Calculated quantities: volume per atom, density and formation energy. Set: 20 crystals that contain silver. Method: PBEsol. Program: Quantum ESPRESSO. The mean atomic mass follows from the chemical formula and is therefore not an output of the calculations.

| crystal | structure | mean atomic mass (u) | volume per atom (Å³) | density (g/cm³) | formation energy (eV/atom) |
|---|---|---|---|---|---|
| AgAu2 | P6_3/mmc | 167 | 17.142 | 16.2 | 0.036 |
| AgPt | NiAs type | 151 | 15.634 | 16.1 | -0.033 |
| HfAgSn | half-Heusler | 135 | 23.824 | 9.4 | 0.188 |
| InAg | Fd-3m | 111 | 20.259 | 9.1 | 0.089 |
| TaAlAgRu | F-43m | 104 | 15.468 | 11.2 | -0.092 |
| CuAg7 | Fm-3m | 102 | 16.074 | 10.6 | 0.045 |
| NiAg | NiAs type | 83 | 13.598 | 10.2 | 0.293 |
| InAg2IN2 | I-4m2 | 81 | 17.235 | 7.8 | 0.495 |
| Ni4CuAgSnSb | I-4m2 | 81 | 13.523 | 9.9 | -0.093 |
| Nb2Cu3Ag | P3m1 | 81 | 14.539 | 9.2 | 0.208 |
| ZnAl4Ag2Pd | Amm2 | 62 | 15.607 | 6.6 | -0.219 |
| LaAgO3 | cubic perovskite | 59 | 13.205 | 7.4 | -1.582 |
| KAgO | P6_3/mmc | 54 | 18.486 | 4.9 | -0.495 |
| NaAg3F4 | Pm-3m | 53 | 14.357 | 6.1 | -1.295 |
| CoAgO2 | R-3m | 50 | 10.367 | 8.0 | -0.726 |
| Ga2CuAgO4 | P-6m2 | 47 | 11.416 | 6.8 | -1.342 |
| AlAg2BC2 | P-6m2 | 46 | 11.900 | 6.5 | 0.797 |
| ZnAgAsO4 | I-4 | 45 | 14.534 | 5.1 | -1.034 |
| MgAg2C2O6 | R-3 | 33 | 10.935 | 5.0 | -1.350 |
| KAgH2O2 | Pm | 30 | 13.069 | 3.8 | -0.903 |

The data show a tendency for a larger volume per atom to go with a higher mean atomic mass. The tendency does not hold for KAgO compared with TaAlAgRu. Although the volume per atom of KAgO is larger (18.486 Å³ against 15.468 Å³), its mean atomic mass, 54 u, is lower than the 104 u of TaAlAgRu. Volume per atom ranges from 10.367 Å³ for CoAgO2 to 23.824 Å³ for HfAgSn. AgPt and ZnAl4Ag2Pd have nearly the same volume per atom (15.634 Å³ and 15.607 Å³) but clearly different mean atomic masses (151 u and 62 u). Mean volume per atom: 13.145 Å³ for the 7 crystals that contain oxygen, 16.089 Å³ for the remaining crystals.